**Table of Young's modulus and elastic constant C13 for crystals that contain titanium**

This table gives Young's modulus and elastic constant C13 for 7 crystals that contain titanium, all values calculated with PET-OMat-S in UPET.

| crystal | structure | Young's modulus (GPa) | C13 (GPa) |
|---|---|---|---|
| TiCrWN3 | P3m1 | 249.19 | 226 |
| Ti4SiN3 | P6_3/mmc | 320.78 | 154 |
| TiTaO4 | P-42_1m | 236.15 | 142 |
| TiCu3 | Fm-3m | 103.07 | 132 |
| Ti3Pt3SiGe2 | P3m1 | 158.71 | 106 |
| TiAlIr | P3m1 | 169.93 | 94 |
| SrTiNi2Bi2 | R3m | 84.16 | 39 |

Among these crystals the elastic constant C13 is highest for TiCrWN3 (226 GPa) and lowest for SrTiNi2Bi2 (39 GPa). The elastic constant C13 broadly follows the Young's modulus: crystals whose Young's modulus is higher mostly have a higher elastic constant C13. The tendency does not hold for TiAlIr and TiCu3: the Young's modulus of TiAlIr is higher (169.93 GPa against 103.07 GPa), while its elastic constant C13 is lower (94 GPa against 132 GPa).

Such calculations leave open whether every one of these crystals can be made, and some are known only on paper.